**Minimum direct gaps of crystals that contain scandium**

This table contains 11 crystals that contain scandium. Their minimum direct gaps were not taken from experiment but calculated with mBJ in VASP 6.6.1. Prior to these calculations, all structures were relaxed with LDA. Unlike the other columns, the mean atomic mass is determined by the composition alone and does not come from the calculations.

| crystal | structure | minimum direct gap (eV) | mean atomic mass (u) |
|---|---|---|---|
| ScBiO3 | P3m1 | 2.726 | 60 |
| Lu2ScGaO6 | P-6m2 | 4.247 | 56 |
| ScIn3N4 | Cm | 1.885 | 56 |
| YScTa2O8 | P2 | 5.446 | 52 |
| Ba2ScGaO4F2 | I4/mmm | 4.989 | 49 |
| ScAgO2 | R-3m | 4.023 | 46 |
| Sc3In2N5 | Immm | 2.037 | 43 |
| Y2Sc4InN7 | Cm | 1.853 | 41 |
| RbScO2 | R-3m | 5.129 | 41 |
| ScAlInN3 | P3m1 | 3.184 | 38 |
| NaScO2 | R-3m | 6.157 | 25 |

No clear relation between the minimum direct gap and the mean atomic mass is seen in this table. The 4 crystals that contain indium have a mean minimum direct gap of 2.240 eV, the remaining ones a mean of 4.674 eV.